### Properties of crystals that contain silver: Debye temperature, bulk modulus, effective hole mass and Young's modulus

The table lists the Debye temperature, bulk modulus, effective hole mass and Young's modulus of 8 crystals that contain silver, as calculated with PBE in VASP 6.6.1.

<table>
<tr><th>crystal</th><th>structure</th><th>elastic Debye temperature (K)</th><th>bulk modulus (GPa)</th><th>hole mass (mₑ)</th><th>Young's modulus (GPa)</th></tr>
<tr><td>AgCl</td><td>rock salt</td><td>135.06</td><td>42.2</td><td>0.7</td><td>19.3</td></tr>
<tr><td>CuAg3Br4</td><td>P-43m</td><td>117.93</td><td>31.3</td><td>0.6</td><td>16.4</td></tr>
<tr><td>K2AgBi</td><td>Cmcm</td><td>134.41</td><td>15.6</td><td>1.3</td><td>20.7</td></tr>
<tr><td>K4AgAuBi2</td><td>C2/m</td><td>121.61</td><td>15.2</td><td>1.2</td><td>19.0</td></tr>
<tr><td>K4AgAuSb2</td><td>C2/m</td><td>144.66</td><td>17.2</td><td>1.2</td><td>21.9</td></tr>
<tr><td>Li2Ag2SO</td><td>Immm</td><td>189.72</td><td>45.9</td><td>0.9</td><td>26.2</td></tr>
<tr><td>Cs3KAg2Bi2</td><td>Pm</td><td>93.18</td><td>12.4</td><td>2.7</td><td>13.0</td></tr>
<tr><td>AgSbS2</td><td>R3m</td><td>202.79</td><td>56.1</td><td>0.6</td><td>42.3</td></tr>
</table>

Crystals with a larger effective hole mass mostly have a lower bulk modulus. Not all crystals follow this pattern. For Li2Ag2SO, the effective hole mass is 0.9 mₑ and thus larger than the 0.6 mₑ of CuAg3Br4, while the bulk modulus of Li2Ag2SO (45.9 GPa) is higher than that of CuAg3Br4 (31.3 GPa).